A table of minimum optical phonon frequency and volume per atom for crystals of four elements

The table lists the minimum optical phonon frequency and volume per atom of 7 crystals of four elements. All values were calculated with PET-OMat-S in UPET 0.3.1.

| crystal | min. optical phonon at Γ (cm⁻¹) | volume per atom (Å³) |
|---|---|---|
| Al4GaP7N12 (P3m1) | -732 | 11.31 |
| Al4CoNi2Cu (Pmmm) | 110 | 12.21 |
| NaFeAs2O6 (R3) | 132 | 12.88 |
| YbHfWO6 (P4mm) | -95 | 14.03 |
| GeBi2Te2Se2 (Imm2) | -89 | 32.47 |
| GaSbAsP (Pmm2) | 63 | 27.10 |
| Zn3CdSO3 (Pm) | 41 | 15.63 |

Here, knowing the volume per atom says little about the minimum optical phonon frequency. GeBi2Te2Se2 has the largest volume per atom, 32.47 Å³. Al4GaP7N12 has the smallest volume per atom, 11.31 Å³. In the phonon table, a negative frequency represents an imaginary one. An imaginary frequency implies that the structure is unstable in this form.